**Calculated volume per atom and density for crystals of space group Pm-3m**

This table covers 9 crystals of space group Pm-3m. Their volume per atom and density were calculated in the unnamed plane-wave code at the PBE level. The mean atomic mass is not a calculated result but follows from the formula.

| crystal | volume per atom (Å³) | density (g/cm³) | mean atomic mass (u) |
|---|---|---|---|
| K4Ag | 82.1 | 1.1 | 52.9 |
| Ba2Au3 | 41.4 | 6.9 | 173.1 |
| Na | 39.9 | 1.0 | 23.0 |
| In4Ge | 32.6 | 5.4 | 106.4 |
| Cd3S2 | 27.2 | 4.9 | 80.3 |
| Ga2As3 | 24.4 | 5.0 | 72.8 |
| S | 17.3 | 3.1 | 32.1 |
| V | 14.7 | 5.8 | 50.9 |
| C | 5.6 | 3.6 | 12.0 |

The highest density in the table belongs to Ba2Au3 (6.9 g/cm³), the lowest to Na (1.0 g/cm³). Broadly, a higher density goes with a higher mean atomic mass in this set.

V runs against this trend: its density is higher than that of Cd3S2 (5.8 g/cm³ against 4.9 g/cm³), yet its mean atomic mass, at 50.9 u, is lower than the 80.3 u of Cd3S2. The volume per atom of Cd3S2, 27.2 Å³, exceeds that of V, 14.7 Å³. This is why Cd3S2 is the less dense crystal, even with heavier atoms. Another exception is C. Compared with K4Ag, it has a higher density, 3.6 g/cm³ against 1.1 g/cm³, yet a mean atomic mass that is lower, 12.0 u against 52.9 u. Despite heavier atoms, K4Ag is less dense than C. Each atom takes up 82.1 Å³, against 5.6 Å³, and that accounts for the difference.